Mean nearest-neighbour distance and density in a set of crystals of space group R-3m that contain boron

This table covers mean nearest-neighbour distance and density for 9 crystals of space group R-3m that contain boron. The numbers come from calculations. They were run in the unnamed code with r2SCAN.

| crystal | mean nearest-neighbour distance (Å) | density (g/cm³) |
|---|---|---|
| Ta2BP | 2.352 | 11.87 |
| WB2 | 1.935 | 12.46 |
| MoB2 | 1.933 | 7.14 |
| B13C2 | 1.635 | 2.46 |
| ThB2C | 1.780 | 8.89 |
| ReB2 | 1.913 | 12.96 |
| Al2CuB6 | 1.943 | 3.98 |
| WB3 | 1.870 | 9.82 |
| Y2B | 2.594 | 3.92 |

There is no clear trend between the density and the mean nearest-neighbour distance. High and low values are mixed. Among these crystals, ReB2 has the highest density. B13C2 has the lowest one.